### Exercise: comparing band gaps across crystals that contain tellurium

Using G0W0@r2SCAN as implemented in VASP 6.6.1, the band gaps were calculated for 9 crystals that contain tellurium. The results are shown below. The structures were not relaxed with the same method: that step was done earlier with HSE06. The mean atomic mass is not a result of the calculations. It follows directly from the chemical formula.

| crystal | structure | band gap (eV) | mean atomic mass (u) |
|---|---|---|---|
| GePbTe2 | Pm | 0.684 | 133.8 |
| In2Ag2TeSe3 | C2 | 0.829 | 101.2 |
| ZnTe | P6_3mc | 2.418 | 96.5 |
| Cd4TeSeS2 | Cm | 1.440 | 90.0 |
| Ga2Ag2TeSe3 | C2 | 1.351 | 90.0 |
| Al2Ag2TeSe3 | C2 | 2.357 | 79.3 |
| MgTe | wurtzite | 4.021 | 76.0 |
| Ca5TeSe4 | I4/m | 3.763 | 64.4 |
| Mg5TeSe4 | I4/m | 2.843 | 56.5 |

- If we order the crystals by mean atomic mass, the band gap mostly falls along the list.
- Check MgTe and Mg5TeSe4 for yourself. MgTe has the higher mean atomic mass (76.0 u, against 56.5 u for Mg5TeSe4), yet its band gap (4.021 eV) is larger than that of Mg5TeSe4 (2.843 eV).
- Consider Al2Ag2TeSe3 2.357 eV, Ga2Ag2TeSe3 1.351 eV, In2Ag2TeSe3 0.829 eV. Here a single element moves down its group, and the band gap becomes smaller at each step.

The calculations say nothing about whether each of these crystals can be made. Some of them exist only on paper so far.